For 11 crystals that contain oxygen, the band gap and density were calculated with r2SCAN in GPAW, and the table gathers the results.

| crystal | band gap (eV) | density (g/cm³) |
|---|---|---|
| SrCaC2O6 (Pmc2_1) | 5.50 | 3.330 |
| TaNb3O10 (Pm) | 3.18 | 4.313 |
| Ba3SiO (Pm-3m) | 0.00 | 4.834 |
| Ti3Cd2O8 (R-3m) | 2.28 | 4.978 |
| AlAgO2 (Pna2_1) | 1.25 | 5.396 |
| SiGe3O8 (P2/m) | 3.02 | 5.774 |
| KYSn2O6 (Fm-3m) | 2.68 | 5.931 |
| Ba2TiRuO6 (P4/mmm) | 0.00 | 6.695 |
| La2YTaO7 (Cmmm) | 3.78 | 6.757 |
| LaAl2BiO6 (R32) | 3.15 | 7.581 |
| ZnWPb2O6 (Fm-3m) | 3.00 | 9.886 |

No clear link between density and band gap emerges from these rows. Of all the crystals listed, ZnWPb2O6 has the highest density (9.886 g/cm³) and SrCaC2O6 the lowest density (3.330 g/cm³). A close match in density does not guarantee one in band gap. Ba2TiRuO6 (6.695 g/cm³) and La2YTaO7 (6.757 g/cm³) show this, with band gaps of 0.00 eV and 3.78 eV.